Computed distance to the site's neighbours and change in volume per atom of selected nitrogen-doped crystals that contain sulfur

The table lists the distance to the site's neighbours and change in volume per atom of 8 nitrogen-doped crystals that contain sulfur, calculated with PET-MAD-S 1.6 in UPET.

```
crystal     crystal structure                     defect  mean distance to neighbours (Å)  change in volume (%)
Pb2SeS                   Pmmn  N-doped, cell of 32 atoms                             2.84                  -1.0
Zn6TeSe3S2                 P2  N-doped, cell of 24 atoms                             1.98                  -5.0
ZnS                  wurtzite  N-doped, cell of 36 atoms                             1.95                  -2.6
ZnCd3SeS3                Pmm2  N-doped, cell of 32 atoms                             2.11                  -2.7
In2CS                    P3m1  N-doped, cell of 36 atoms                             2.25                  -0.4
NbS                 NiAs type  N-doped, cell of 36 atoms                             2.28                  -1.1
Sn4Se5S3                   Cm  N-doped, cell of 24 atoms                             2.14                  -2.9
Ba2Ag2CS                P-6m2  N-doped, cell of 24 atoms                             2.90                   2.0
```

- The distance to the site's neighbours and the change in volume per atom tend to increase together: crystals with a larger distance to the site's neighbours mostly have a larger change in volume per atom.
- N-doped Sn4Se5S3 has a larger distance to the site's neighbours than N-doped ZnS (2.14 Å against 1.95 Å), but its change in volume per atom is smaller (-2.9 % against -2.6 %).
- The mean change in volume per atom is -3.4 % for the 3 crystals that contain zinc and -0.7 % for all other crystals in the table.